The table below lists the calculated Fermi velocity, mean nearest-neighbour distance, density of states near the Fermi level and density of 6 elemental crystals, obtained with PBEsol+SOC in the unnamed code.

\begin{tabular}{lrrrrr}
\hline
crystal & structure & mean Fermi velocity (×10⁵ m/s) & mean nearest-neighbour distance (Å) & DOS within 0.2 eV of the Fermi level (states/eV per atom) & density (g/cm³) \\
\hline
Sb & fcc & 13.654 & 3.34 & 0.7 & 7.689 \\
Pb & fcc & 12.876 & 3.49 & 0.5 & 11.412 \\
Bi & fcc & 11.387 & 3.52 & 0.7 & 11.218 \\
Mo & bcc & 8.002 & 2.71 & 0.6 & 10.387 \\
W & bcc & 7.832 & 2.73 & 0.4 & 19.430 \\
Ir & hcp & 5.012 & 2.71 & 1.1 & 22.586 \\
\hline
\end{tabular}

Density and Fermi velocity tend to move in opposite directions here, a higher density mostly coming with a lower Fermi velocity. Compare Pb with Mo. With 11.412 g/cm³ against 10.387 g/cm³, Pb has the higher density, and still its Fermi velocity is higher: 12.876 ×10⁵ m/s against 8.002 ×10⁵ m/s. The density ranges from 7.689 g/cm³ for Sb up to 22.586 g/cm³ for Ir.